This table covers 7 crystals of three elements. For each, the Fermi velocity, volume per atom and formation energy were computed with LDA. GPAW 26.7.0 was used.

| crystal | mean Fermi velocity (×10⁵ m/s) | volume per atom (Å³) | formation energy (eV/atom) |
|---|---|---|---|
| SiPbAs2 (P3m1) | 6.32 | 26.039 | 0.264 |
| CdPbBi2 (P-4m2) | 6.22 | 28.239 | 0.078 |
| NbWMo2 (Cmmm) | 7.57 | 15.542 | −0.065 |
| TaW2Mo (F-43m) | 7.89 | 15.625 | −0.117 |
| MgNiSb (half-Heusler) | 7.07 | 17.430 | −0.464 |
| HfTaB2 (P4/mmm) | 7.83 | 12.412 | −0.560 |
| Hf2CN (R-3m) | 9.15 | 11.594 | −1.639 |

A tendency is seen between formation energy and volume per atom. Where the formation energy is higher, the volume per atom is mostly larger too. Against this tendency, the volume per atom of NbWMo2 (15.542 Å³) is smaller than that of MgNiSb (17.430 Å³), although NbWMo2 has a higher formation energy (−0.065 eV/atom against −0.464 eV/atom). The formation energy ranges from −1.639 eV/atom for Hf2CN to 0.264 eV/atom for SiPbAs2.